### Calculated mean nearest-neighbour distance and formation energy of crystals that contain zinc

Calculated with PBEsol+D3 in SIESTA, the mean nearest-neighbour distance and formation energy of 9 crystals that contain zinc are set out below.

```
crystal,structure,mean nearest-neighbour distance (Å),formation energy (eV/atom)
MgZn7O8,R3m,1.9612,-1.7753
Ca2ZnN2,I4/mmm,2.0457,-1.0731
Mg3Zn3Se5O,R32,2.3319,-0.8923
K2Zn6O7,P4_2/mnm,2.0301,-1.5557
MgZn2O3,Cm,1.9658,-1.9428
ZnCdO2,P3m1,2.0269,-1.2820
Zn2HgSe2S,I-4m2,2.4224,-0.5085
ZnPbI4,P3m1,3.0236,-0.9485
Mg5ZnO6,Cmmm,2.0992,-2.8057
```

The mean nearest-neighbour distance ranges from 1.9612 Å for MgZn7O8 to 3.0236 Å for ZnPbI4. Crystals with a higher formation energy tend to have a larger mean nearest-neighbour distance as well. One departure from the tendency involves ZnCdO2 and Mg5ZnO6. Although ZnCdO2 has the higher formation energy of the two, at -1.2820 eV/atom against -2.8057 eV/atom, its mean nearest-neighbour distance of 2.0269 Å is smaller than the 2.0992 Å of Mg5ZnO6.